Each row of the table is one of 10 crystals that contain chlorine. The columns give the elastic constant C44, transverse speed of sound and band gap from r2SCAN calculations. The unnamed code was used for all of them.

```
crystal,structure,C44 (GPa),transverse speed of sound (km/s),band gap (eV)
MgZr2As3Cl,P4/mmm,32,3.1,0.000
CoPtCl6,R-3,31,2.3,1.298
BaClF,P4/nmm,21,2.1,5.951
KClO3,R3m,15,2.2,5.529
CuCl,zinc blende,13,1.5,0.970
RbClO3,R3m,13,1.9,5.665
Rb2SnCl6,Fm-3m,10,1.6,3.048
Cs2WCl6,Fm-3m,8,1.2,0.000
Rb3W2Cl9,P6_3/mmc,8,1.5,1.392
CsSnCl3,cubic perovskite,6,1.8,1.027
```

The transverse speed of sound and the elastic constant C44 tend to go together. A higher transverse speed of sound mostly comes with a higher elastic constant C44. Compare CsSnCl3 with CuCl. The transverse speed of sound of CsSnCl3 is higher, 1.8 km/s against 1.5 km/s. But the elastic constant C44 of CsSnCl3 is lower, 6 GPa against 13 GPa. Of all crystals in the table, MgZr2As3Cl has the highest transverse speed of sound, at 3.1 km/s. The lowest transverse speed of sound belongs to Cs2WCl6, at 1.2 km/s.